## Calculated minimum direct gaps for crystals of four elements

For 14 crystals of four elements, minimum direct gaps were computed with PBEsol+SOC, using VASP, and are collected below. Before these calculations, all crystal structures had been relaxed with PBEsol. The column for mean atomic mass is fixed by each formula and was not calculated.

```
crystal     structure  mean atomic mass (u)  minimum direct gap (eV)
LaLuAl2O6       P-3m1                 46.38                     3.55
Al4TeSeS2          Pm                 47.33                     1.56
La3Ti2N3O4      I-4m2                 51.54                     0.90
KNa4CuSb2        R-3m                 54.77                     0.85
Sr2HfSnO6      P4/mmm                 56.84                     2.97
Zr2HfGeS8        C222                 57.50                     0.52
NaAsPI           P4mm                 63.95                     1.15
CaMg2Hg3O6       C2/m                 65.54                     2.29
Ga4TeSeS2          Pm                 68.70                     1.40
TiMnRhGe        F-43m                 69.59                     0.19
BaGaGeH          P3m1                 70.17                     0.19
Zn3HgSeS3        P3m1                 71.49                     0.79
Cd3HgSeS3        P3m1                 89.12                     0.27
HgPbSeS          P3m1                129.71                     0.69
```

Sorting by mean atomic mass roughly reverses the order by minimum direct gap, with a higher mean atomic mass usually meaning a smaller minimum direct gap. An exception is CaMg2Hg3O6 against La3Ti2N3O4. Its mean atomic mass is higher (65.54 u against 51.54 u), yet its minimum direct gap is larger (2.29 eV against 0.90 eV).